For this exercise, 6 crystals of two elements were calculated with PBEsol+D3(BJ) in VASP, and the table gives their density of states near the Fermi level, mean nearest-neighbour distance and density. The mean atomic mass is taken from the formula, not computed in the calculations.

| crystal | structure | DOS within 0.2 eV of the Fermi level (states/eV per atom) | mean nearest-neighbour distance (Å) | density (g/cm³) | mean atomic mass (u) |
|---|---|---|---|---|---|
| GeO2 | fluorite | 0.1 | 2.06 | 6.469 | 34.9 |
| CuAu | P4/mmm | 0.3 | 2.64 | 15.805 | 130.3 |
| In2Au | antifluorite | 0.3 | 2.79 | 10.560 | 142.2 |
| LuS | rock salt | 0.4 | 2.63 | 9.477 | 103.5 |
| InSe | rock salt | 0.5 | 2.87 | 6.816 | 96.9 |
| LaS | rock salt | 0.5 | 2.87 | 6.010 | 85.5 |

As a rule, the mean nearest-neighbour distance and the density of states near the Fermi level rise together here, although the rule need not hold for every pair. Check In2Au and LuS for yourself. In2Au has the larger mean nearest-neighbour distance (2.79 Å, against 2.63 Å for LuS), yet its density of states near the Fermi level (0.3 states/eV per atom) is lower than that of LuS (0.4 states/eV per atom).